The formation energy, mean nearest-neighbour distance and density shown for these 10 crystals that contain carbon come from PBE calculations run in VASP. The mean atomic mass is derived from the formula alone.

```
crystal             formation energy (eV/atom)  mean nearest-neighbour distance (Å)  density (g/cm³)  mean atomic mass (u)
Ag4Te6CO (P-62m)                         0.216                                2.415              6.8                   102
Hf2Ta3WC6 (C2)                          −0.662                                2.235             14.0                    96
Ta2Nb2MoC5 (R-3m)                       −0.486                                2.224             10.6                    70
Pt3Ge3BC (Amm2)                          0.382                                2.187              9.1                   103
HfTaVC3 (C2/c)                          −0.661                                2.180             11.3                    74
HfTiCN (Cm)                             −1.354                                2.176              9.4                    63
Ta4NbWCN5 (Pm)                          −0.952                                2.078             13.0                    90
TaGaC2 (R3m)                             0.247                                2.031              8.3                    69
VInC2 (R3m)                              0.614                                1.960              5.6                    47
Na2CuC2O6 (P2_1/c)                      −1.478                                1.553              2.8                    21
```

- The mean nearest-neighbour distance ranges from 1.553 Å for Na2CuC2O6 to 2.415 Å for Ag4Te6CO.
- The mean atomic mass and the mean nearest-neighbour distance mostly rise together across the table.
- Pt3Ge3BC has a higher mean atomic mass than Hf2Ta3WC6 (103 u against 96 u). Its mean nearest-neighbour distance, at 2.187 Å, is nevertheless smaller than the 2.235 Å of Hf2Ta3WC6.